The formation energies of crystals that contain niobium

We calculated the formation energies of 7 crystals that contain niobium. The method was PBE, and the program was CP2K. The results fill the table below. Unlike the other values, the mean atomic mass is fixed by the formula alone.

```
crystal      structure  mean atomic mass (u)  formation energy (eV/atom)
NbGaGe2         P6_3mc                  77.0                       0.225
NbAl12            Im-3                  32.1                      -0.091
ZrHf2TaNbN5       Imm2                  79.2                      -1.542
TaNbO5          Pmc2_1                  50.6                      -2.716
SrCaNb2O6         Pmm2                  41.0                      -2.773
Y2TaNbO8            P1                  48.3                      -3.155
Hf3NbO8           Pmm2                  63.0                      -3.234
```

The formation energy ranges from -3.234 eV/atom for Hf3NbO8 up to 0.225 eV/atom for NbGaGe2. The mean atomic mass and the formation energy vary here without a clear connection.